For 9 crystals that contain nickel, the basal-plane Drude plasma energy and density were calculated with PBE in VASP and are given in the table.

| crystal | basal-plane Drude plasma energy (eV) | density (g/cm³) |
|---|---|---|
| NiCu (R-3m) | 5.88 | 8.96 |
| NiAg3 (I4/mmm) | 5.25 | 9.91 |
| Co2NiCu (P-6m2) | 6.33 | 8.93 |
| KNi2Se2 (I4/mmm) | 3.52 | 5.08 |
| LaNi2Sn2 (I4/mmm) | 4.07 | 7.73 |
| Co3NiRu (I4mm) | 4.65 | 9.54 |
| NiPtSi (P3m1) | 5.28 | 11.35 |
| Al3NiAg (R3m) | 6.66 | 5.34 |
| Ni3S2 (R32) | 2.96 | 5.91 |

The density ranges from 5.08 g/cm³ for KNi2Se2 to 11.35 g/cm³ for NiPtSi. For these crystals, the basal-plane Drude plasma energy shows no clear dependence on the density.